# Calculated minimum optical phonon frequency, minimum direct gap and elastic constant C13: crystals of four elements

Calculated minimum optical phonon frequency, minimum direct gap and elastic constant C13 are given here for 8 crystals of four elements. The method is PBE, and the program is VASP 6.6.1.

| crystal | min. optical phonon at Γ (cm⁻¹) | minimum direct gap (eV) | C13 (GPa) |
|---|---|---|---|
| Ca2GaCuSe4 (I-42m) | 50.56 | 0.905 | 37 |
| Ba2TiPbO6 (P4mm) | 49.77 | 1.190 | 63 |
| CaZrAl2O6 (P4/mmm) | -241.15 | 2.408 | 110 |
| MgPbTeSe (R3m) | 57.52 | 0.943 | 32 |
| CsAu3AsCl (P3m1) | 12.50 | 0.828 | 7 |
| NbPbAsO6 (P312) | -50.41 | 1.256 | 53 |
| Lu2GaInO6 (P-6m2) | -55.94 | 2.420 | 118 |
| LiNbMoO6 (R3) | 120.93 | 2.604 | 33 |

A higher minimum optical phonon frequency mostly goes with a lower elastic constant C13. This is a tendency, not a strict rule. The tendency fails for Ca2GaCuSe4 and CsAu3AsCl. The minimum optical phonon frequency is 50.56 cm⁻¹ for Ca2GaCuSe4 and 12.50 cm⁻¹ for CsAu3AsCl. The elastic constant C13 is 37 GPa for Ca2GaCuSe4 and 7 GPa for CsAu3AsCl, so that of Ca2GaCuSe4 is higher. The mean elastic constant C13 is 75 GPa for crystals that contain oxygen. There are 5 of them. The remaining crystals average 25 GPa.

Some phonon frequencies in the table may be negative. Each negative value represents an imaginary frequency. An imaginary frequency marks the structure as unstable in this form.